**Data for point defects in crystals that contain potassium: change in volume per atom and substitution energy**

In the table below, 6 point defects in crystals that contain potassium are listed together with their change in volume per atom and substitution energy, which were calculated with r2SCAN+D3(BJ) using the unnamed plane-wave code.

```
crystal,crystal structure,defect,change in volume (%),substitution energy (eV)
KNaSe,half-Heusler,"Sb-doped, cell of 24 atoms",3.36,3.3
K2TaSbO6,Fm-3m,"Cl-doped, cell of 40 atoms",5.30,5.4
K3I2Cl,P-3m1,"Te-doped, cell of 24 atoms",0.14,2.9
K3Ta2NbO9,P4/mmm,"F-doped, cell of 60 atoms",0.47,-0.7
KNbO3,Amm2,"Ge-doped, cell of 40 atoms",-2.62,6.9
KHgAs,P6_3/mmc,"Ga-doped, cell of 24 atoms",-0.40,0.2
```

The highest substitution energy in the table is found for Ge-doped KNbO3 (6.9 eV), the lowest for F-doped K3Ta2NbO9 (-0.7 eV). The change in volume per atom and the substitution energy do not appear to be related in any clear way here. The defects are neutral, and their energies refer to atoms exchanged with the pure elements.